Listed here are 9 crystals of the CdI2 type together with their basal-plane Drude plasma energy, lattice parameter c, c-axis product of resistivity and mean free path and density of states near the Fermi level, each calculated with r2SCAN in the unnamed plane-wave code.

```
crystal,basal-plane Drude plasma energy (eV),c (Å),c-axis product of resistivity and mean free path (×10⁻¹⁶ Ω m²),DOS within 0.2 eV of the Fermi level (states/eV per atom)
Ti2C,3.9,4.92,24.515,0.7
SrSi2,3.2,5.16,56.499,0.2
TaW2,7.2,2.78,9.011,0.4
CaSi2,3.2,4.93,59.680,0.2
Ag2H,5.9,5.01,12.685,0.1
BaSi2,3.7,5.38,33.407,0.3
CoTe2,5.0,5.66,30.791,0.5
Sc2C,2.9,5.66,39.669,0.8
Sn2O,8.9,6.70,22.117,0.4
```

The lattice parameter c ranges from 2.78 Å for TaW2 to 6.70 Å for Sn2O. No clear relation between the lattice parameter c and the density of states near the Fermi level is apparent in this table.

Ti2C and Ag2H have nearly the same lattice parameter c (4.92 Å and 5.01 Å) but clearly different values of the density of states near the Fermi level (0.7 states/eV per atom and 0.1 states/eV per atom). The lattice parameter c increases monotonically in the series CaSi2 4.93 Å, SrSi2 5.16 Å, BaSi2 5.38 Å, in which one element descends through its group.